# Effective hole mass, formation energy and band gap for crystals that contain tin

Calculated values of effective hole mass, formation energy and band gap for 9 crystals that contain tin follow. Method: PBE+D3(BJ). Program: GPAW 26.7.0. Mean atomic mass is derived from composition and is not a calculated result.

| crystal | hole mass (mₑ) | formation energy (eV/atom) | band gap (eV) | mean atomic mass (u) |
|---|---|---|---|---|
| SnO (Pmn2_1) | 0.854 | -1.2641 | 1.3 | 67.4 |
| ZrHfSn2S8 (P3m1) | 0.820 | -1.1223 | 0.9 | 63.6 |
| Zr2Hf2SnS10 (P-3m1) | 0.709 | -1.4678 | 0.8 | 65.2 |
| ZrSn3Se6S2 (P3m1) | 0.565 | -0.6761 | 0.5 | 82.1 |
| Sn5Se8S2 (P-3m1) | 0.630 | -0.4037 | 0.5 | 86.0 |
| GeSn3Se3S5 (Pm) | 0.648 | -0.4130 | 0.5 | 68.8 |
| PtSn3Se3S5 (Pm) | 0.568 | -0.4623 | 0.4 | 79.0 |
| ZrSn3SeS7 (P3m1) | 0.307 | -0.7947 | 0.4 | 62.6 |
| SiSn3Se6S2 (P-3m1) | 1.854 | -0.3815 | 0.3 | 76.8 |

The largest band gap belongs to SnO (1.3 eV), the smallest band gap to SiSn3Se6S2 (0.3 eV). Where the formation energy is higher, the band gap is mostly smaller.

The tendency fails for Sn5Se8S2 compared with ZrSn3SeS7: formation energy -0.4037 eV/atom against -0.7947 eV/atom, yet band gap 0.5 eV against 0.4 eV, so its band gap is larger despite its higher formation energy. Crystals that contain selenium (6 in the table) average 0.4 eV in band gap, the remaining ones 1.0 eV.

Some of these crystals exist only on paper, and calculations of this kind do not show whether all of them can be made.